**Point defects in crystals that contain vanadium: distance to the site's neighbours and change in volume per atom**

I ran 11 point defects in crystals that contain vanadium through UPET at the PET-OMat-S level. The table gives their distance to the site's neighbours and change in volume per atom.

```
crystal   crystal structure                      defect  mean distance to neighbours (Å)  change in volume (%)
Zr2V3Fe                R-3m  Ti-doped, cell of 24 atoms                             3.00                -1.227
Ta2V3Mn                R-3m  Fe-doped, cell of 24 atoms                             2.47                -1.013
Ti3VO8                   Pm  Cl-doped, cell of 24 atoms                             2.41                -0.605
V3Al2WC2               P3m1  Mn-doped, cell of 32 atoms                             1.98                -0.508
VB2                  P6/mmm   C-doped, cell of 24 atoms                             1.68                -0.473
CaV2O5                 Pmmn  Cr-doped, cell of 32 atoms                             1.73                -0.092
Mg2VO4               spinel  Fe-doped, cell of 28 atoms                             1.93                 0.382
TaNbVN3                  R3  Hf-doped, cell of 24 atoms                             2.22                 0.667
TaV4Cr                F-43m  Zr-doped, cell of 24 atoms                             2.97                 1.194
VMn2Al              Heusler  Sn-doped, cell of 32 atoms                             2.59                 1.602
VSeO4                P2_1/c                    6.25% Cl                             2.44                 3.325
```

C-doped VB2 has the smallest distance to the site's neighbours here, 1.68 Å. At the other end is Ti-doped Zr2V3Fe, with 3.00 Å. Sorting by change in volume per atom doesn't put the distances to the site's neighbours in any clear order.